This table covers 9 crystals that contain tungsten. Their band gaps were calculated in the unnamed plane-wave code at the PBE0 level. Before these calculations, the crystal structures were relaxed with PBEsol. The mean atomic mass is not a calculated result but follows from the formula.

| crystal | structure | band gap (eV) | mean atomic mass (u) |
|---|---|---|---|
| W3TeO12 | Pmm2 | 3.4 | 54.44 |
| W3SeO12 | Pmm2 | 2.9 | 51.40 |
| W3MoO12 | Pmm2 | 2.2 | 52.47 |
| WSe3 | P4/ncc | 1.4 | 105.19 |
| W2MoSi6 | C222 | 0.9 | 70.24 |
| W2MoSi4Ge2 | C2 | 0.9 | 80.14 |
| W2MoSi3Ge3 | C2 | 0.8 | 85.09 |
| W2MoGe6 | C222 | 0.0 | 99.93 |
| W2MoSiGe5 | C2 | 0.0 | 94.98 |

For the 3 crystals that contain oxygen, the mean band gap is 2.8 eV, compared with 0.7 eV for all other entries. As the band gap rises, the mean atomic mass mostly drops, though not in every case. Compare WSe3 and W2MoSi3Ge3: WSe3 has the larger band gap, 1.4 eV against 0.8 eV, yet its mean atomic mass of 105.19 u is higher than the 85.09 u found for W2MoSi3Ge3.